### Calculated work function, density of states near the Fermi level and surface energy of films with (001) faces

The values in the table below are the work function, density of states near the Fermi level and surface energy of 11 films with (001) faces, calculated with PBEsol using VASP 6.6.1.

| crystal | crystal structure | film | work function (eV) | DOS within 0.2 eV of the Fermi level (states/eV per atom) | surface energy (J/m²) |
|---|---|---|---|---|---|
| Ga4Ru3(001) | C2/m | 14.3 Å | 4.3 | 0.818 | 1.62 |
| Pd3B(001) | Pnma | 4.8 Å | 5.0 | 0.370 | 1.64 |
| Co2PtSi6(001) | Immm | 11.4 Å | 5.0 | 0.463 | 2.00 |
| TiSiGe(001) | P2/c | 4.2 Å | 3.9 | 0.510 | 1.95 |
| Ni2RuSi6(001) | Immm | 5.8 Å | 5.0 | 0.486 | 1.86 |
| Ni3Bi4(001) | C2/m | 5.4 Å | 4.0 | 0.540 | 0.32 |
| Ag(001) | fcc | 14.2 Å | 4.4 | 0.241 | 1.07 |
| TiAu2(001) | I4/mmm | 12.7 Å | 5.2 | 1.048 | 1.96 |
| LuNi4P2(001) | P4_2/mnm | 8.9 Å | 4.4 | 0.733 | 2.12 |
| La(001) | fcc | 5.1 Å | 2.9 | 2.559 | 0.86 |
| Zr3CN2(001) | Immm | 14.6 Å | 2.5 | 0.333 | 2.65 |

Of all the crystals in the table, TiAu2(001) has the largest work function, at 5.2 eV, while Zr3CN2(001) has the smallest, at 2.5 eV. As far as this table goes, the work function shows no clear dependence on the surface energy. For TiSiGe(001) and TiAu2(001) the surface energy is nearly the same, 1.95 J/m² against 1.96 J/m², whereas the work function differs markedly, 3.9 eV against 5.2 eV.